# Crystals that contain selenium: band gap, minimum optical phonon frequency and formation energy

The table below lists the band gap, minimum optical phonon frequency and formation energy of 12 crystals that contain selenium, calculated with PBEsol in GPAW. The mean atomic mass in the table was taken from the formula, not calculated.

```
crystal	structure	band gap (eV)	mean atomic mass (u)	min. optical phonon at Γ (cm⁻¹)	formation energy (eV/atom)
CdHg3Te3Se	Pmm2	0.00	147.0	21	-0.2442
GaIn3Se4	I-42m	0.00	91.3	-33	-0.4385
AlInSe2	I4/mcm	0.00	74.9	-108	-0.2069
ZnHg2Se3	I-4m2	0.00	117.2	22	-0.3611
SnPbSeS	P3m1	0.00	109.2	40	-0.4283
CdPbSe2	R-3m	0.24	119.4	62	-0.4983
Cd4Te2SeS	Cm	0.40	102.0	31	-0.4591
MgCd2HgSe4	I-42m	0.63	95.7	34	-0.6383
BaSeS	Cc	0.90	82.8	55	-1.4180
Zn3CdTe3Se	Pmm2	0.92	96.3	44	-0.4442
RbInSe2	R-3m	1.06	89.6	65	-0.8316
Cs2Pt3Se2S2	Fmm2	1.36	119.2	46	-0.7327
```

Of the crystals in the table, RbInSe2 had the highest minimum optical phonon frequency (65 cm⁻¹) and AlInSe2 the lowest minimum optical phonon frequency (-108 cm⁻¹). There was a general trend in the table for the minimum optical phonon frequency to be lower when the formation energy was higher. An exception to this was found in ZnHg2Se3 compared with GaIn3Se4: -0.3611 eV/atom against -0.4385 eV/atom for the formation energy, which is higher for ZnHg2Se3, but 22 cm⁻¹ against -33 cm⁻¹ for the minimum optical phonon frequency, which is higher for ZnHg2Se3. A negative entry in the phonon table marked an imaginary frequency, and such an entry showed that the structure was not stable in this form.